Crystals that contain sodium: volume per atom and density

Using GPAW with LDA, volume per atom and density were computed for 10 crystals that contain sodium, and these values make up the table below. Unlike the other columns, the mean atomic mass comes from the chemical formula, not from the calculations.

| crystal | structure | volume per atom (Å³) | mean atomic mass (u) | density (g/cm³) |
|---|---|---|---|---|
| NaAg2BiS4 | I-42m | 24.41 | 72 | 4.897 |
| Na2Ag2SeS | P4mm | 19.22 | 62 | 5.368 |
| NaBr2F | P4/mmm | 21.81 | 50 | 3.841 |
| Na3Bi | P6_3/mmc | 28.78 | 69 | 4.009 |
| NaLiAg2Se2 | P4mm | 18.94 | 67 | 5.899 |
| NaBi2 | cubic Laves | 32.44 | 147 | 7.523 |
| Na2Cl3 | R-3c | 21.58 | 30 | 2.344 |
| NaTaN2 | R-3m | 11.42 | 58 | 8.431 |
| Na3Pb2 | C2/m | 28.47 | 97 | 5.639 |
| NaIn2 | P6/mmm | 23.98 | 84 | 5.830 |

As a rule, though not without exceptions, a higher mean atomic mass goes together with a larger volume per atom in this table. NaLiAg2Se2 runs against this trend. Its mean atomic mass is higher than that of NaBr2F (67 u against 50 u), yet its volume per atom is smaller (18.94 Å³ against 21.81 Å³).

At the top of the range stands NaBi2, with a volume per atom of 32.44 Å³. At the bottom stands NaTaN2, with 11.42 Å³. Splitting the table helps. For the 3 crystals that contain bismuth, the mean volume per atom is 28.54 Å³, and for the remaining ones it is 20.77 Å³.